Below you will find density of states near the Fermi level, density and volume per atom of 10 crystals of space group P3m1. The numbers come from PBE+D3(BJ) calculations run in Quantum ESPRESSO. Keep in mind that the mean atomic mass is taken from the formula rather than calculated.

| crystal | DOS within 0.2 eV of the Fermi level (states/eV per atom) | density (g/cm³) | mean atomic mass (u) | volume per atom (Å³) |
|---|---|---|---|---|
| Hg2PCl | 0.2 | 6.8 | 116.90 | 28.428 |
| SiPbAs2 | 0.1 | 5.6 | 96.28 | 28.305 |
| CuSbI2Cl2 | 0.6 | 5.1 | 85.00 | 27.770 |
| GaCuSb2Te5 | 0.3 | 7.0 | 112.75 | 26.801 |
| AuBiPF | 0.5 | 8.3 | 113.98 | 22.676 |
| GaCuSb2Se5 | 0.2 | 6.4 | 85.74 | 22.314 |
| GaCuSb2S5 | 0.2 | 5.0 | 59.68 | 19.735 |
| InPN2 | 0.2 | 5.2 | 43.45 | 13.921 |
| GaB3P2N2 | 0.2 | 3.5 | 24.01 | 11.312 |
| AlB3PN3 | 0.1 | 3.3 | 16.55 | 8.255 |

Sorting by mean atomic mass mostly sorts by volume per atom as well: crystals with a higher mean atomic mass generally show a larger volume per atom. AuBiPF and SiPbAs2 are a case where it does not hold. AuBiPF has 113.98 u for mean atomic mass and SiPbAs2 has 96.28 u, yet the volume per atom of AuBiPF is smaller, at 22.676 Å³ against 28.305 Å³. The series GaCuSb2S5 19.735 Å³, GaCuSb2Se5 22.314 Å³, GaCuSb2Te5 26.801 Å³ swaps one element for the next one down its group, and the volume per atom goes up each time. If we split the table, the 3 crystals that contain nitrogen come to 11.163 Å³ on average for volume per atom, and the remaining ones to 25.147 Å³.

Whether all of these crystals can be made is not something these calculations reveal, and some of them have only been described on paper.